Crystals that contain aluminium, computed band gaps

Calculations with G0W0@LDA in ABINIT gave band gaps for 8 crystals that contain aluminium. The results are listed below. The crystal structures were relaxed beforehand with LDA, a different method. Unlike the other values, the mean atomic mass is fixed by the formula.

```
crystal,mean atomic mass (u),band gap (eV)
YScAlN3 (P3m1),34,1.12
Al2InAs3 (P3m1),66,1.36
AlGa2P3 (P3m1),43,2.24
Al2InSb3 (P3m1),89,1.11
Al2AsP (P3m1),40,2.23
Al2InP3 (P3m1),44,1.89
AlN (NiAs type),20,6.52
GaAlSb2 (P3m1),85,0.69
```

Crystals with a higher mean atomic mass mostly have a smaller band gap. AlGa2P3 does not follow this. Its mean atomic mass is higher than that of YScAlN3, 43 u against 34 u. Yet its band gap is larger: 2.24 eV against 1.12 eV.